The table lists the band gap and effective electron mass of 6 crystals that contain hafnium, calculated with SCAN in VASP 6.6.1. The crystal structures were relaxed with r2SCAN beforehand. No calculation is needed for the mean atomic mass, which the formula fixes.

```
crystal     structure  mean atomic mass (u)  band gap (eV)  electron mass (mₑ)
CaHf2PbO6       I-42m                  70.0           3.76               0.446
HfAlGaMoO8         Cm                  41.6           1.96               2.010
Ba3HfGeO7        I4mm                  64.6           2.90               0.614
Hf3GeO8          P312                  61.3           5.06               0.675
HfGa2MoO8          Cm                  45.2           1.89               2.160
HfTiSe4          P2_1                  90.4           0.31               0.752
```

HfGa2MoO8 has the largest effective electron mass in the table (2.160 mₑ). The smallest belongs to CaHf2PbO6 (0.446 mₑ). As a rule, the band gap is smaller where the effective electron mass is larger, with some exceptions. HfAlGaMoO8 runs against this: its effective electron mass is larger than that of HfTiSe4 (2.010 mₑ against 0.752 mₑ), yet its band gap is larger (1.96 eV against 0.31 eV).